### Computed band gap, effective hole mass and effective electron mass across crystals of space group P3m1 that contain sulfur

Calculated with LDA in CP2K 2026.2, the band gap, effective hole mass and effective electron mass of 7 crystals of space group P3m1 that contain sulfur are collected in the table below. Before these calculations, all structures had been relaxed with r2SCAN+D3(BJ). The mean atomic mass column is derived from each formula rather than computed.

| crystal | band gap (eV) | hole mass (mₑ) | electron mass (mₑ) | mean atomic mass (u) |
|---|---|---|---|---|
| Al4Se3S | 1.09 | 0.465 | 0.472 | 47.1 |
| Ga3InS4 | 1.06 | 0.348 | 0.165 | 56.5 |
| ZrSnSe2S2 | 0.42 | 0.296 | 0.398 | 72.0 |
| GaIn3Te2S2 | 0.31 | 0.250 | 0.103 | 91.7 |
| Ga5In3Se6S2 | 0.54 | 0.207 | 0.099 | 76.9 |
| GaIn3Se2S2 | 0.47 | 0.182 | 0.096 | 79.5 |
| Ga4Se3S | 0.82 | 0.253 | 0.127 | 68.5 |

The effective electron mass and the effective hole mass mostly rise together across the table. The tendency fails for ZrSnSe2S2 and Ga3InS4. Although ZrSnSe2S2 has the larger effective electron mass, 0.398 mₑ against 0.165 mₑ, its effective hole mass of 0.296 mₑ is smaller than the 0.348 mₑ of Ga3InS4. The 4 crystals that contain indium have a mean effective hole mass of 0.247 mₑ, the others one of 0.338 mₑ. At 0.465 mₑ, the effective hole mass of Al4Se3S is the largest in the set, and at 0.182 mₑ, that of GaIn3Se2S2 is the smallest.